**Table of lattice parameter a, elastic constant C11, elastic constant C13 and elastic constant C44 for crystals of space group P3m1 that contain selenium**

Below are the lattice parameter a, elastic constant C11, elastic constant C13 and elastic constant C44 of 11 crystals of space group P3m1 that contain selenium, all computed with PBE using the unnamed code.

```
crystal      a (Å)  C11 (GPa)  C13 (GPa)  C44 (GPa)
MgZn2Se3      4.11      87.20      31.09       18.3
ZnBeTeSe      4.02     101.31      26.04       26.7
Mg3ZnHg2Se6   4.28      66.28      30.91       13.4
ZnCd5SeS5     4.16      75.92      36.79       15.7
Mg2Cd2TeSe3   4.41      61.43      28.40       12.5
LiYTeSe       4.16      75.59      10.30        2.5
Mg6TeSe5      4.31      64.36      29.72       13.5
Cd3HgSeS3     4.25      73.50      33.99       13.8
MgZnSe2       4.15      77.26      31.62       16.3
Zn3HgSe2S2    4.02      86.12      35.69       20.2
SiPb3Se       4.32      37.75      11.90        3.3
```

On the whole, the elastic constant C11 is lower where the lattice parameter a is larger. MgZn2Se3 goes against this: its lattice parameter a is larger than that of Zn3HgSe2S2 (4.11 Å against 4.02 Å), yet its elastic constant C11 is higher (87.20 GPa against 86.12 GPa). Compare Mg6TeSe5 and SiPb3Se: nearly equal lattice parameter a (4.31 Å, 4.32 Å), clearly different elastic constant C11 (64.36 GPa, 37.75 GPa).